Calculated minimum optical phonon frequency and elastic constant C13 of crystals that contain yttrium

The table below gives the minimum optical phonon frequency and elastic constant C13 of 10 crystals that contain yttrium. All values were calculated with PBE in VASP.

| crystal | structure | min. optical phonon at Γ (cm⁻¹) | C13 (GPa) |
|---|---|---|---|
| Y2ZnRh | P4/mmm | 91.0 | 58.4 |
| YGaSb2 | P3m1 | 20.6 | 28.1 |
| YPbPO | P4/mmm | -225.6 | 39.7 |
| YAlO3 | R32 | 123.7 | 111.9 |
| YSc2InN4 | I-4m2 | 133.6 | 109.5 |
| YTe | WC type | 152.6 | 42.4 |
| YPbPS | P4/mmm | 60.9 | 21.0 |
| Y2Sc2InN5 | I4/mmm | 95.7 | 93.5 |
| LiYTe2 | R3m | 23.8 | 12.6 |
| LaYO3 | P3m1 | 112.7 | 79.0 |

If one sorts the crystals by minimum optical phonon frequency, the elastic constant C13 mostly increases along with it: a higher minimum optical phonon frequency tends to come with a higher elastic constant C13. The tendency does not hold for YTe and Y2Sc2InN5. With 152.6 cm⁻¹ against 95.7 cm⁻¹, YTe has the higher minimum optical phonon frequency, but with 42.4 GPa against 93.5 GPa, its elastic constant C13 is lower.

YPbPS and YPbPO form a further exception. Of the two, YPbPS has the higher minimum optical phonon frequency, 60.9 cm⁻¹ versus -225.6 cm⁻¹ for YPbPO. Its elastic constant C13, however, is lower: 21.0 GPa for YPbPS and 39.7 GPa for YPbPO. Of the crystals in the table, YTe has the highest minimum optical phonon frequency (152.6 cm⁻¹) and YPbPO the lowest (-225.6 cm⁻¹).

Negative entries in the table of phonon frequencies are imaginary frequencies written with a minus sign. Where such an entry appears, the structure is not stable in the form given. Keep in mind that such calculations cannot tell us whether every one of these crystals can actually be made. Some are known only on paper.